# Crystals that contain magnesium: shear modulus, density and elastic constant C33

The table lists shear modulus, density and elastic constant C33 for 10 crystals that contain magnesium, calculated with SevenNet-l3i5 in SevenNet. Whether all of these crystals can be made does not follow from the calculations. Some are known only on paper.

<table>
<tr><th>crystal</th><th>structure</th><th>shear modulus (GPa)</th><th>density (g/cm³)</th><th>C33 (GPa)</th></tr>
<tr><td>MgScHC</td><td>P4/mmm</td><td>87</td><td>2.969</td><td>258</td></tr>
<tr><td>Mg2InN</td><td>R-3m</td><td>25</td><td>4.201</td><td>78</td></tr>
<tr><td>MgHgS2</td><td>R3m</td><td>15</td><td>4.785</td><td>72</td></tr>
<tr><td>Mg3SiO5</td><td>P4/nmm</td><td>73</td><td>3.104</td><td>197</td></tr>
<tr><td>Mg4SiGe</td><td>P4/mmm</td><td>24</td><td>2.528</td><td>90</td></tr>
<tr><td>MgRuN2</td><td>R3m</td><td>22</td><td>5.015</td><td>173</td></tr>
<tr><td>MgZnCdSe3</td><td>P3m1</td><td>17</td><td>4.527</td><td>81</td></tr>
<tr><td>Ba3MgP2O</td><td>P4/mmm</td><td>15</td><td>3.734</td><td>104</td></tr>
<tr><td>Mg4TiSiO8</td><td>P3m1</td><td>49</td><td>3.187</td><td>291</td></tr>
<tr><td>Mg3SO2</td><td>P-3m1</td><td>56</td><td>3.042</td><td>219</td></tr>
</table>

- The highest elastic constant C33 belongs to Mg4TiSiO8, at 291 GPa. The lowest elastic constant C33 belongs to MgHgS2, at 72 GPa.
- Elastic constant C33 and shear modulus tend to rise together.
- The trend does not hold for Ba3MgP2O and Mg2InN. Ba3MgP2O has the higher elastic constant C33, 104 GPa against 78 GPa, but its shear modulus is lower, 15 GPa against 25 GPa.